**The elastic constant C44 and formation energy of crystals that contain hafnium**

Calculated with SevenNet-0+D3(BJ) in SevenNet, the elastic constant C44 and formation energy of 10 crystals that contain hafnium are set out below.

\begin{tabular}{lrr}
\hline
crystal & C44 (GPa) & formation energy (eV/atom) \\
\hline
HfSi6C7 (R3m) & 44.09 & -0.27 \\
HfZn2O4 (spinel) & 60.03 & -2.23 \\
HfCdO3 (R3c) & 73.60 & -2.62 \\
Zr3Hf2O10 (R-3m) & 132.85 & -3.47 \\
Zr3HfS8 (I-42m) & 5.20 & -1.55 \\
Hf2SiSnO8 (I-4m2) & 42.98 & -2.86 \\
ZrHfSiGeO8 (I-4) & 79.16 & -2.93 \\
ZrHfGe2O8 (I-4m2) & 73.17 & -2.64 \\
Hf3Se2S4 (P-3m1) & 13.87 & -1.59 \\
Zr2HfTiSe8 (I-42m) & 2.77 & -1.15 \\
\hline
\end{tabular}

The values of elastic constant C44 span the interval between Zr2HfTiSe8, with 2.77 GPa, and Zr3Hf2O10, with 132.85 GPa. On the whole, a higher elastic constant C44 goes with a lower formation energy.

The tendency does not hold for HfSi6C7 and Zr3HfS8. Here the crystal with the higher elastic constant C44, HfSi6C7 (44.09 GPa against 5.20 GPa), has the higher formation energy (−0.27 eV/atom against −1.55 eV/atom). The comparison of HfZn2O4 with Hf2SiSnO8 gives a further exception. The elastic constant C44 is 60.03 GPa for HfZn2O4 and 42.98 GPa for Hf2SiSnO8, so HfZn2O4 has the higher elastic constant C44, yet its formation energy of −2.23 eV/atom is higher than the value of −2.86 eV/atom for Hf2SiSnO8. The 6 crystals that contain oxygen have a mean elastic constant C44 of 76.97 GPa, against 16.48 GPa for the rest.